**Calculated surface energy and mean nearest-neighbour distance for films with (010) faces**

Here are 12 films with (010) faces with their surface energy and mean nearest-neighbour distance. These values come from PBE calculations run in CP2K 2026.2.

| crystal | crystal structure | film | surface energy (J/m²) | mean nearest-neighbour distance (Å) |
|---|---|---|---|---|
| TaNbN2(010) | Imm2 | 5.7 Å | 3.123 | 2.085 |
| TaWSi4(010) | Cmmm | 15.9 Å | 2.222 | 2.597 |
| RhSi(010) | P2_1/c | 9.2 Å | 1.775 | 2.397 |
| Hg(010) | bcc | 11.3 Å | 0.106 | 3.360 |
| Ni2SiGe(010) | P2_1/m | 5.1 Å | 1.563 | 2.291 |
| WP2(010) | Cmc2_1 | 22.2 Å | 1.433 | 2.286 |
| NiPdSi2(010) | P2_1/m | 3.4 Å | 1.477 | 2.234 |
| HfV3(010) | Cmmm | 9.2 Å | 1.672 | 2.585 |
| NiAs2(010) | Pnnm | 5.8 Å | 0.994 | 2.357 |
| TaW(010) | Cmmm | 4.6 Å | 2.797 | 2.673 |
| WMo(010) | Imma | 6.7 Å | 3.195 | 2.685 |
| Ga2Se3(010) | Cc | 6.0 Å | 0.308 | 2.385 |

In this table I can't see any clear relation between mean nearest-neighbour distance and surface energy. Of all the entries, Hg(010) has the lowest surface energy (0.106 J/m²), while WMo(010) has the highest (3.195 J/m²).

Averaged over the 3 crystals that contain tantalum, the surface energy comes to 2.714 J/m², compared with 1.391 J/m² for the remaining ones. RhSi(010) and Ga2Se3(010) have nearly the same mean nearest-neighbour distance (2.397 Å and 2.385 Å), but their surface energy differs clearly: 1.775 J/m² against 0.308 J/m².